Using VASP 6.6.1 with r2SCAN, we computed the band gaps of 13 crystals of space group Cm. The results are listed in the table. All crystals had first been relaxed with PBE, and these structures were then used for the calculations. Unlike the other columns, the mean atomic mass did not come from the calculations, since it follows from the formula alone.

| crystal | mean atomic mass (u) | band gap (eV) |
|---|---|---|
| Bi3Sb5 | 154 | 0.00 |
| TiWSnTe6 | 124 | 0.00 |
| Al2Ga2As3N | 54 | 0.00 |
| LiSbSe2 | 72 | 0.22 |
| Zn2CdO3 | 49 | 0.60 |
| SiGe | 50 | 0.76 |
| MgMnSO | 32 | 0.98 |
| YSc2Al2N5 | 30 | 1.01 |
| GaIn3O6 | 51 | 1.48 |
| Si4GeC5 | 25 | 1.76 |
| YAlGaN3 | 38 | 2.84 |
| YAl2N3 | 31 | 2.87 |
| Sc3GaO6 | 30 | 4.24 |

When the crystals were compared, those with a higher mean atomic mass mostly had a smaller band gap. An exception to this was YAlGaN3: its mean atomic mass (38 u) was higher than that of YSc2Al2N5 (30 u), but its band gap (2.84 eV) was larger than that of YSc2Al2N5 (1.01 eV). The 3 crystals that contain yttrium had a mean band gap of 2.24 eV, while the mean for the remaining crystals was 1.00 eV.